The bulk modulus, density of states near the Fermi level and elastic constant C13 of crystals of space group P-6m2

The following table gathers calculated bulk modulus, density of states near the Fermi level and elastic constant C13 for 12 crystals of space group P-6m2. The calculations were performed in the unnamed code at the PBEsol level.

```
crystal,bulk modulus (GPa),DOS within 0.2 eV of the Fermi level (states/eV per atom),C13 (GPa)
Ti2BrN,147.09,0.6,60
Mn2CoIrGe2,174.87,0.7,77
Mo2SbAs,177.84,0.6,152
TiAlWC,187.39,0.5,118
Mo2SbP,192.42,0.6,159
Mo2AsN,265.35,0.5,204
Ta4NbC5,305.34,0.8,150
HfNb3N4,323.54,0.2,165
Nb4MoC2N3,333.42,0.3,145
Ta3V2N5,352.88,0.1,150
CrMo3N4,378.24,0.5,219
V2W3N5,380.94,0.4,210
```

At 219 GPa, the elastic constant C13 of CrMo3N4 is the highest in the table, whereas that of Ti2BrN, at 60 GPa, is the lowest. There is a general tendency for the elastic constant C13 to be higher in those crystals whose bulk modulus is higher.

Compare Nb4MoC2N3 with Mo2SbP: the bulk modulus is higher for Nb4MoC2N3 (333.42 GPa, against 192.42 GPa), whereas the elastic constant C13 is lower (145 GPa, against 159 GPa). A mean elastic constant C13 of 176 GPa is found for the 5 crystals that contain molybdenum, and one of 133 GPa for the remaining crystals. A similar bulk modulus does not guarantee a similar elastic constant C13: Mn2CoIrGe2 (174.87 GPa) and Mo2SbAs (177.84 GPa) have elastic constants C13 of 77 GPa and 152 GPa respectively.